# Results for crystals that contain vanadium: elastic constant C12, formation energy, elastic constant C11 and elastic constant C33

Below are elastic constant C12, formation energy, elastic constant C11 and elastic constant C33 of 9 crystals that contain vanadium. All values come from SevenNet-l3i5 calculations run in SevenNet 0.13.0.

\begin{tabular}{lrrrr}
\hline
crystal & C12 (GPa) & formation energy (eV/atom) & C11 (GPa) & C33 (GPa) \\
\hline
VAl2Ge (P4/mmm) & 93.37 & -0.0751 & 144.0 & 143 \\
Ti3V3Al2C4 (P3m1) & 109.86 & -0.6896 & 288.3 & 240 \\
HfTiVN3 (P3m1) & 209.60 & -1.4813 & 363.5 & 335 \\
VCoB2 (I-4m2) & 174.94 & -0.6416 & 399.4 & 458 \\
Ta2VN3 (R32) & 205.77 & -1.0735 & 407.1 & 630 \\
Ti2VCN2 (P3m1) & 196.84 & -1.2912 & 485.1 & 475 \\
HfV2C3 (P-3m1) & 193.21 & -0.6066 & 508.4 & 436 \\
Ta3VCN3 (P3m1) & 244.46 & -0.8678 & 512.9 & 758 \\
Nb3VCN3 (P3m1) & 252.04 & -0.7894 & 528.3 & 770 \\
\hline
\end{tabular}

The formation energy spans -1.4813 eV/atom (HfTiVN3) to -0.0751 eV/atom (VAl2Ge). As a rule, though not without exceptions, a crystal with a higher formation energy has a lower elastic constant C12. Not every pair follows this. For Nb3VCN3 the formation energy is -0.7894 eV/atom, for Ti2VCN2 it is -1.2912 eV/atom, yet the elastic constant C12 of Nb3VCN3, at 252.04 GPa, is higher than the 196.84 GPa of Ti2VCN2. Crystals that contain nitrogen, 5 in all, show a mean formation energy of -1.1006 eV/atom. For the others the mean is -0.5032 eV/atom.